The following table gives band gap, surface energy and work function for 9 films with (11-20) faces. The values were obtained from PBE calculations performed with PySCF.

| crystal | crystal structure | film | band gap (eV) | surface energy (J/m²) | work function (eV) |
|---|---|---|---|---|---|
| BaSi2(11-20) | CdI2 type | 12.2 Å | 0.0 | 0.4 | 3.09 |
| NbN(11-20) | WC type | 4.4 Å | 0.0 | 2.9 | 3.89 |
| SnPbBi2(11-20) | P3m1 | 7.6 Å | 0.0 | 0.3 | 4.05 |
| AuPdSn2(11-20) | P-3m1 | 6.4 Å | 0.0 | 0.8 | 4.14 |
| MoN(11-20) | WC type | 4.3 Å | 0.0 | 2.1 | 4.22 |
| Pb2SeS(11-20) | R-3m | 6.5 Å | 0.0 | 0.5 | 4.36 |
| Pb2TeSe(11-20) | R-3m | 6.8 Å | 0.0 | 0.5 | 4.39 |
| InAgAu3(11-20) | P3m1 | 6.9 Å | 0.0 | 0.6 | 4.57 |
| MoP(11-20) | WC type | 8.1 Å | 0.0 | 2.5 | 4.70 |

The surface energy ranges from 0.3 J/m² for SnPbBi2(11-20) to 2.9 J/m² for NbN(11-20). For these crystals, work function and surface energy vary largely independently of one another. A mean surface energy of 0.4 J/m² is found for the 3 entries that contain lead, as against 1.6 J/m² for the others.